Crystals of two elements compared by Debye temperature and elastic constant C44

Using the unnamed code at the PBEsol level, we computed the Debye temperature and elastic constant C44 of 9 crystals of two elements. The table collects these results.

```
crystal	structure	elastic Debye temperature (K)	C44 (GPa)
TiRh7	Fm-3m	520	206.2
Ti3Ru2	I4/mmm	491	91.3
WP	WC type	477	191.3
PdIr3	Cu3Au type	389	190.7
TiW4	R-3m	355	130.1
Cu2Ir	I4/mmm	341	121.8
InPd7	Fm-3m	292	81.3
Hf5Se4	I4/m	266	71.0
PdSb	NiAs type	238	46.9
```

Of the crystals in the table, TiRh7 has the highest elastic constant C44, 206.2 GPa, and PdSb has the lowest, 46.9 GPa. Crystals with a higher Debye temperature mostly have a higher elastic constant C44 as well, although this is a tendency rather than a strict rule. Compare Ti3Ru2 with PdIr3. Although Ti3Ru2 has the higher Debye temperature of the two (491 K against 389 K), its elastic constant C44 of 91.3 GPa is lower than the 190.7 GPa of PdIr3.